Comparison of mean nearest-neighbour distance and effective hole mass across crystals of space group P222_1

For 10 crystals of space group P222_1, we calculated the mean nearest-neighbour distance and effective hole mass with r2SCAN in VASP, and the results are collected below. Calculations of this kind do not show whether all of these crystals can be made, and some of them exist only on paper.

\begin{tabular}{lrr}
\hline
crystal & mean nearest-neighbour distance (Å) & hole mass (mₑ) \\
\hline
Mg4HfTiSe8 & 2.57 & 0.60 \\
Mg4HfTiS8 & 2.44 & 0.76 \\
AlGaCu2Se4 & 2.41 & 0.34 \\
CaMgPb2P4 & 2.63 & 0.38 \\
SiGeO4 & 1.66 & 5.13 \\
AlInAg2Te4 & 2.72 & 0.24 \\
ScInAu2S4 & 2.37 & 0.68 \\
HfSi2GeO8 & 1.81 & 1.94 \\
MgCdGe2As4 & 2.49 & 0.11 \\
AlGaAg2S4 & 2.34 & 0.74 \\
\hline
\end{tabular}

The mean nearest-neighbour distance ranges from 1.66 Å for SiGeO4 up to 2.72 Å for AlInAg2Te4. The mean nearest-neighbour distance and the effective hole mass run roughly against each other in this table, in that a larger mean nearest-neighbour distance usually comes with a smaller effective hole mass. This does not hold for Mg4HfTiSe8 and AlGaCu2Se4. The mean nearest-neighbour distance of Mg4HfTiSe8 is larger (2.57 Å against 2.41 Å), but its effective hole mass of 0.60 mₑ is larger than the 0.34 mₑ of AlGaCu2Se4.